# Formation energy and net spin moment per atom for a set of crystals that contain copper

This table holds calculated formation energy and net spin moment per atom for 9 crystals that contain copper. The method is PBEsol, the unnamed program.

| crystal | structure | formation energy (eV/atom) | net moment per atom (μB) |
|---|---|---|---|
| Nd2CuO4 | I4/mmm | -2.6646 | 0.8 |
| NdCu2BiSe2O2 | P4mm | -1.3006 | 0.4 |
| Gd2CuO4 | I4/mmm | -2.7112 | 2.0 |
| CoCu | CsCl type | 0.2713 | 0.7 |
| CeCu2BiSe2O2 | P4mm | -1.2864 | 0.1 |
| Ce2CuO4 | I4/mmm | -2.7203 | 0.2 |
| AlCoCu | Imma | -0.0935 | 0.3 |
| Cd5CuO6 | P31m | -0.8714 | 0.1 |
| AlCoCuRu | P4mm | -0.0741 | 0.4 |

Similar formation energy does not mean similar net spin moment per atom: Nd2CuO4 and Gd2CuO4 have -2.6646 eV/atom and -2.7112 eV/atom, but 0.8 μB and 2.0 μB. Sorting by formation energy leaves the net spin moment per atom without any clear pattern.